### Band gaps for a set of crystals that contain selenium

We consider 15 crystals that contain selenium. Their band gaps, given in the table, are results of LDA calculations carried out in Elk. All structures entered the calculations in the form obtained from an earlier relaxation with rev-vdW-DF2. The column of mean atomic masses is derived from the formulas and not from the calculations.

\begin{tabular}{lrrr}
\hline
crystal & structure & mean atomic mass (u) & band gap (eV) \\
\hline
Cd3SnTe2Se2 & P4mm & 108.64 & 0.00 \\
NiSe & P4/nmm & 68.83 & 0.00 \\
SnSe & NiAs type & 98.84 & 0.00 \\
HfVSe4 & P-3m1 & 90.89 & 0.00 \\
TiWSe4 & P-6m2 & 91.27 & 0.00 \\
ReWSe4 & P-6m2 & 114.32 & 0.00 \\
ReWSe2S2 & P-6m2 & 98.69 & 0.00 \\
Pb2SeS & P4/nmm & 131.36 & 0.24 \\
W4Te5Se3 & P3m1 & 134.19 & 0.25 \\
Ge2Sn2TeSe3 & Pm & 93.40 & 0.27 \\
Ge4TeSe3 & P4mm & 81.88 & 0.35 \\
W4Te7Se & P3m1 & 142.29 & 0.61 \\
Ge3SnSe2S2 & Pm & 69.83 & 0.71 \\
Ge4Se3S & Pm & 69.94 & 0.74 \\
WMoTe2Se2 & P-6m2 & 115.49 & 0.75 \\
\hline
\end{tabular}

No consistent connection between the mean atomic mass and the band gap can be discerned in these data.